MACE-MPA-0 calculations in MACE gave the minimum optical phonon frequency, elastic constant C12, density and lattice parameter a listed here for 7 crystals of the Cu3Au type.

| crystal | min. optical phonon at Γ (cm⁻¹) | C12 (GPa) | density (g/cm³) | a (Å) |
|---|---|---|---|---|
| VRu3 | 93 | 213 | 10.7 | 3.807 |
| LaBi3 | 64 | 52 | 10.1 | 5.015 |
| NaBi3 | 22 | 36 | 8.8 | 4.963 |
| FeCu3 | 151 | 119 | 8.4 | 3.656 |
| TiNi3 | 190 | 150 | 7.9 | 3.610 |
| TiZn3 | 134 | 93 | 6.7 | 3.930 |
| ZrAl3 | 196 | 75 | 4.2 | 4.093 |

A higher minimum optical phonon frequency tends to go with a lower density. VRu3 goes against this: its minimum optical phonon frequency is higher than that of NaBi3 (93 cm⁻¹ against 22 cm⁻¹), yet its density is higher (10.7 g/cm³ against 8.8 g/cm³). The density ranges from 4.2 g/cm³ for ZrAl3 to 10.7 g/cm³ for VRu3.